Results for crystals that contain gallium: minimum direct gap, density and volume per atom

Computed values of the minimum direct gap, density and volume per atom are given for 12 crystals that contain gallium. We used LDA within Quantum ESPRESSO. Some of these crystals exist only on paper. The calculations do not show which of them can be made.

| crystal | structure | minimum direct gap (eV) | density (g/cm³) | volume per atom (Å³) |
|---|---|---|---|---|
| GaInO3 | R3c | 2.075 | 7.2 | 10.680 |
| La2AlGaO6 | R-3 | 4.333 | 7.1 | 10.960 |
| Ba2NbGaO6 | P4/mmm | 1.077 | 6.9 | 12.828 |
| AlGaInN3 | P2_1 | 1.827 | 5.9 | 11.910 |
| ScGaCu2O4 | P-3m1 | 1.804 | 5.6 | 11.354 |
| Ga3As2P | I-4m2 | 0.896 | 5.1 | 21.191 |
| AlGaInAs3 | P3m1 | 0.168 | 5.1 | 23.886 |
| AlGa2As3 | I-4m2 | 0.870 | 4.9 | 22.162 |
| GaInP2 | P-4m2 | 0.927 | 4.6 | 22.011 |
| AlGaSbP | P3m1 | 0.263 | 4.4 | 23.612 |
| Ga2BP3 | P3m1 | 0.961 | 4.0 | 16.753 |
| GaBPN | P-6m2 | 0.739 | 3.4 | 15.113 |

In most cases, the crystals with a larger volume per atom have a smaller minimum direct gap. GaInP2 and GaBPN run against this trend. GaInP2 has the larger volume per atom (22.011 Å³ against 15.113 Å³). Yet its minimum direct gap is larger (0.927 eV against 0.739 eV). AlGaInAs3 has the largest volume per atom in the table, at 23.886 Å³. GaInO3 has the smallest, at 10.680 Å³.